**Computed maximum shift of a host atom and outward shift of the neighbours for point defects in crystals that contain silicon**

Here are the calculated maximum shift of a host atom and outward shift of the neighbours of 16 point defects in crystals that contain silicon. Method: PBEsol, run in the unnamed code.

```
crystal      crystal structure                                             defect  max. shift of a host atom (Å)  mean outward shift of neighbours (Å)
TiMoSi2C4                 P3m1         Si vacancy (site 2 of 2), cell of 31 atoms                          0.288                                  0.24
Si2Ge                     P3m1         Si vacancy (site 8 of 8), cell of 47 atoms                          0.381                                 -0.15
NiPd2PtSi4                  Pm  Pd-on-Pt antisite (site 2 of 2), cell of 32 atoms                          0.024                                 -0.01
ZnSiO3                    C2/m                       Zn vacancy, cell of 29 atoms                          0.252                                  0.12
SiGe13                     R3m        Ge vacancy (site 2 of 13), cell of 41 atoms                          0.483                                 -0.45
Pt8Si3Ge                  P2/m         Si vacancy (site 1 of 2), cell of 23 atoms                          0.095                                 -0.05
NiPtSi2                     Pm         Pt vacancy (site 3 of 3), cell of 23 atoms                          0.133                                 -0.11
CoNiPtSi3                  R3m                       Pt vacancy, cell of 23 atoms                          0.082                                 -0.02
Pt2Si                     P31m  Pt-on-Si antisite (site 2 of 2), cell of 27 atoms                          0.276                                  0.11
Ni6Pt2Si3Ge                 Pm         Si vacancy (site 2 of 3), cell of 23 atoms                          0.178                                 -0.02
Si9C                       R3m         Si vacancy (site 8 of 9), cell of 39 atoms                          0.343                                 -0.28
Si2GeSnO8                   P1          O vacancy (site 2 of 8), cell of 23 atoms                          0.467                                 -0.14
SiGe2SnO8                   P1          O vacancy (site 2 of 8), cell of 35 atoms                          0.686                                 -0.25
HfSiC2                     R3m                       Si vacancy, cell of 27 atoms                          0.535                                  0.45
Zr2SiC                  Pmc2_1                 C-on-Si antisite, cell of 32 atoms                          0.250                                  0.25
Ni3PtSi4                    Pm  Si-on-Ni antisite (site 3 of 3), cell of 32 atoms                          0.147                                  0.05
```

Knowing the outward shift of the neighbours of a crystal here does not tell much about its maximum shift of a host atom.